## Elastic constant C11, shear modulus and elastic constant C33 of crystals that contain molybdenum

For 10 crystals that contain molybdenum, this entry gives elastic constant C11, shear modulus and elastic constant C33 as obtained from PET-OMat-S calculations in UPET.

\begin{tabular}{lrrr}
\hline
crystal & C11 (GPa) & shear modulus (GPa) & C33 (GPa) \\
\hline
Ta2NbMo2C5 (I4/mmm) & 537 & 168 & 589.50 \\
MoSi2 (P6\_222) & 381 & 137 & 370.84 \\
CrMoC2 (P4/mmm) & 402 & 128 & 539.54 \\
Ta2ReMoP4 (P3m1) & 299 & 120 & 482.04 \\
VMoC (P3m1) & 449 & 116 & 386.89 \\
MoP (I4\_1md) & 370 & 113 & 312.14 \\
MnMoP2 (P-3m1) & 219 & 105 & 370.76 \\
TaNbW2Mo4 (R-3m) & 380 & 104 & 369.14 \\
CoCuRhMo (I-4m2) & 286 & 76 & 282.90 \\
Al10CoMo (R-3) & 184 & 60 & 230.24 \\
\hline
\end{tabular}

In this set the shear modulus is highest for Ta2NbMo2C5 (168 GPa) and lowest for Al10CoMo (60 GPa). The elastic constant C33 and the shear modulus mostly rise together in this table. Compared with MoSi2, Ta2ReMoP4 has a higher elastic constant C33, 482.04 GPa against 370.84 GPa. Even so, its shear modulus of 120 GPa is lower than that of MoSi2, 137 GPa. Averaged over the 3 crystals that contain carbon, the shear modulus is 137 GPa, against 102 GPa for the rest.